# Table of mean nearest-neighbour distance, density and effective hole mass for crystals that contain aluminium

Listed below are the calculated mean nearest-neighbour distance, density and effective hole mass of 12 crystals that contain aluminium. The calculations were done with RPBE in SIESTA.

\begin{tabular}{lrrrr}
\hline
crystal & structure & mean nearest-neighbour distance (Å) & density (g/cm³) & hole mass (mₑ) \\
\hline
AlIn3N4 & Cm & 2.059 & 5.891 & 0.17 \\
YAlGaN3 & Imm2 & 2.120 & 5.499 & 0.41 \\
AlGa5N6 & Cm & 1.961 & 5.342 & 0.44 \\
YAlO3 & cubic perovskite & 2.023 & 5.215 & 0.76 \\
Al3InO6 & R3 & 1.925 & 4.881 & 2.52 \\
AlInAs2 & R3m & 2.562 & 4.387 & 0.07 \\
ScAlO3 & C2/m & 1.851 & 3.399 & 2.36 \\
Al3As2P & Cmc2\_1 & 2.436 & 3.124 & 0.34 \\
Al3As2P & Imm2 & 2.441 & 3.111 & 0.26 \\
Al8As5P3 & R3m & 2.450 & 3.061 & 0.34 \\
Al2AsP & R3m & 2.437 & 2.906 & 0.30 \\
Al4AsP3 & Cm & 2.412 & 2.595 & 0.31 \\
\hline
\end{tabular}

Among the crystals in the table, Al3InO6 has the largest effective hole mass (2.52 mₑ) and AlInAs2 has the smallest effective hole mass (0.07 mₑ). In most cases, a larger mean nearest-neighbour distance goes together with a smaller effective hole mass. Al8As5P3 is an exception to this trend: its mean nearest-neighbour distance is larger than that of AlIn3N4 (2.450 Å against 2.059 Å), yet its effective hole mass is larger (0.34 mₑ against 0.17 mₑ). Averaged over the 3 crystals that contain oxygen, the effective hole mass is 1.88 mₑ. For the others, the mean is 0.29 mₑ. Since RPBE usually gives slightly larger volumes than measured, the densities it gives are slightly too low.